## Calculated minimum direct gap, volume per atom and formation energy of crystals that contain indium

The 16 crystals that contain indium in the table below were calculated with LDA in Quantum ESPRESSO, and for each we give the minimum direct gap, volume per atom and formation energy.

```json
[
  {"crystal": "Al2InSb2As", "structure": "P3m1", "minimum direct gap (eV)": 0.2, "volume per atom (Å³)": 28.0, "formation energy (eV/atom)": -0.1847},
  {"crystal": "In4Se3S", "structure": "P3m1", "minimum direct gap (eV)": 0.3, "volume per atom (Å³)": 27.0, "formation energy (eV/atom)": -0.5025},
  {"crystal": "Cs2In2Br3F3", "structure": "R3m", "minimum direct gap (eV)": 2.8, "volume per atom (Å³)": 25.9, "formation energy (eV/atom)": -2.0595},
  {"crystal": "GaInSe2", "structure": "P-6m2", "minimum direct gap (eV)": 0.3, "volume per atom (Å³)": 25.3, "formation energy (eV/atom)": -0.4923},
  {"crystal": "AlIn2As2P", "structure": "I-4m2", "minimum direct gap (eV)": 0.6, "volume per atom (Å³)": 24.7, "formation energy (eV/atom)": -0.2862},
  {"crystal": "AlGaInAs3", "structure": "P3m1", "minimum direct gap (eV)": 0.2, "volume per atom (Å³)": 23.9, "formation energy (eV/atom)": -0.3045},
  {"crystal": "GaIn2P3", "structure": "P3m1", "minimum direct gap (eV)": 0.5, "volume per atom (Å³)": 23.0, "formation energy (eV/atom)": -0.2480},
  {"crystal": "Li5InTeN2", "structure": "P4/mmm", "minimum direct gap (eV)": 1.0, "volume per atom (Å³)": 15.6, "formation energy (eV/atom)": -0.5465},
  {"crystal": "ScInN2", "structure": "P-4m2", "minimum direct gap (eV)": 2.1, "volume per atom (Å³)": 14.4, "formation energy (eV/atom)": -1.0542},
  {"crystal": "Y2ScInN4", "structure": "R3m", "minimum direct gap (eV)": 1.4, "volume per atom (Å³)": 12.7, "formation energy (eV/atom)": -1.6006},
  {"crystal": "Y2ScInN4", "structure": "R-3m", "minimum direct gap (eV)": 1.4, "volume per atom (Å³)": 12.7, "formation energy (eV/atom)": -1.6071},
  {"crystal": "La2GaInO6", "structure": "R-3", "minimum direct gap (eV)": 3.6, "volume per atom (Å³)": 12.4, "formation energy (eV/atom)": -2.9288},
  {"crystal": "Y2Sc2InN5", "structure": "C2/m", "minimum direct gap (eV)": 1.2, "volume per atom (Å³)": 12.4, "formation energy (eV/atom)": -1.7283},
  {"crystal": "ScInN2", "structure": "P4/mmm", "minimum direct gap (eV)": 1.0, "volume per atom (Å³)": 11.6, "formation energy (eV/atom)": -1.1079},
  {"crystal": "Sc2InN3", "structure": "I4/mmm", "minimum direct gap (eV)": 0.4, "volume per atom (Å³)": 11.3, "formation energy (eV/atom)": -1.5217},
  {"crystal": "Sc3AlIn2N6", "structure": "C2/m", "minimum direct gap (eV)": 0.9, "volume per atom (Å³)": 10.9, "formation energy (eV/atom)": -1.3306}
]
```

Broadly, where the minimum direct gap is larger, the formation energy is lower. Li5InTeN2 and Sc2InN3 run against this pattern. Li5InTeN2 has the larger minimum direct gap (1.0 eV vs. 0.4 eV), and still its formation energy, −0.5465 eV/atom, is higher than the −1.5217 eV/atom found for Sc2InN3. The formation energy is highest for Al2InSb2As (−0.1847 eV/atom) and lowest for La2GaInO6 (−2.9288 eV/atom).

Whether all of these crystals can actually be made is not something these calculations can answer, and some of them are purely hypothetical.